**The density and volume per atom of crystals of space group R3m that contain arsenic**

This table holds calculated values, not measured ones: the density and volume per atom of 7 crystals of space group R3m that contain arsenic, obtained with PBE in SIESTA. The mean atomic mass is not a result of the calculations. It follows from the formula.

| crystal | mean atomic mass (u) | density (g/cm³) | volume per atom (Å³) |
|---|---|---|---|
| MgSnAs2 | 73.2 | 4.155 | 29.3 |
| Al2Ga3SbAs4 | 68.5 | 4.494 | 25.3 |
| AlGa4As4P | 63.7 | 4.509 | 23.4 |
| In7As2P5 | 79.2 | 4.727 | 27.8 |
| AlInAsN | 57.7 | 5.274 | 18.2 |
| B2SbAs | 54.6 | 5.492 | 16.5 |
| In2AsN | 79.6 | 5.787 | 22.9 |

A higher density usually goes with a smaller volume per atom here. The tendency does not hold for In7As2P5 and Al2Ga3SbAs4. The density of In7As2P5 is 4.727 g/cm³ and that of Al2Ga3SbAs4 is 4.494 g/cm³, but the volume per atom of In7As2P5, 27.8 Å³, is larger than the 25.3 Å³ of Al2Ga3SbAs4. Although each atom of In7As2P5 takes up more room than in Al2Ga3SbAs4, In7As2P5 is denser. This follows from its heavier atoms: the mean atomic mass is 79.2 u, compared with 68.5 u. The volume per atom ranges from 16.5 Å³ for B2SbAs to 29.3 Å³ for MgSnAs2.